**Effective hole mass and minimum direct gap of single layers, calculated values**

I computed the effective hole mass and minimum direct gap for 10 single layers with WC, using FLEUR, and collect the results in the following table. The geometries come from a prior relaxation with PBE.

| crystal | hole mass (mₑ) | minimum direct gap (eV) |
|---|---|---|
| HfSe2 | 0.17 | 1.433 |
| WSe2 | 0.44 | 1.547 |
| HfO2 | 1.68 | 4.952 |
| SnI2 | 1.01 | 2.356 |
| InBr | 0.48 | 2.352 |
| GeI2 | 0.88 | 2.495 |
| AuCl | 0.55 | 2.216 |
| CdI2 | 0.76 | 2.591 |
| Ga2SeS | 2.85 | 2.065 |
| GeTe | 0.15 | 0.911 |

In most cases, the crystal with the larger effective hole mass also has the larger minimum direct gap. The tendency does not hold for Ga2SeS and CdI2: although the effective hole mass of Ga2SeS (2.85 mₑ) is larger than that of CdI2 (0.76 mₑ), the minimum direct gap of Ga2SeS (2.065 eV) is smaller than that of CdI2 (2.591 eV). The minimum direct gap ranges from 0.911 eV for GeTe up to 4.952 eV for HfO2.